**Crystals that contain phosphorus: minimum direct gap, density and mean nearest-neighbour distance**

The table lists the minimum direct gap, density and mean nearest-neighbour distance of 13 crystals that contain phosphorus. All values were calculated with PBE in VASP.

```
crystal            minimum direct gap (eV)  density (g/cm³)  mean nearest-neighbour distance (Å)
MoP2O8 (Pnnm)                        1.160            3.095                                1.572
AlGa2P3O12 (C2)                      4.750            3.055                                1.588
Sr2P2CCl2 (C2/m)                     1.720            2.748                                2.379
Y3BePS4 (P-43m)                      1.730            3.564                                2.383
Ga6AsP5 (R3)                         1.150            4.214                                2.389
Al6AsP5 (P3m1)                       1.936            2.547                                2.394
Ga2AsP (C2)                          0.819            4.582                                2.416
Ga3InAsP3 (Cm)                       0.743            4.467                                2.416
Ga5As3P2 (I-4m2)                     0.655            4.682                                2.440
Al4In3As2P5 (Cm)                     1.147            3.777                                2.446
AlIn6P7 (R3m)                        0.667            4.324                                2.532
Li3Bi2PS6 (P-3m1)                    0.570            4.599                                2.673
KSn3P3 (Pnma)                        1.126            3.931                                2.680
```

There is an inverse tendency between minimum direct gap and density. Crystals with a larger minimum direct gap mostly show a lower density. Compare Ga2AsP with AlIn6P7. The minimum direct gap is 0.819 eV for Ga2AsP and 0.667 eV for AlIn6P7. The density, however, is 4.582 g/cm³ for Ga2AsP and 4.324 g/cm³ for AlIn6P7, so that of Ga2AsP is higher. In minimum direct gap, MoP2O8 and Ga6AsP5 are almost the same, with 1.160 eV and 1.150 eV. In density, they differ markedly, with 3.095 g/cm³ and 4.214 g/cm³.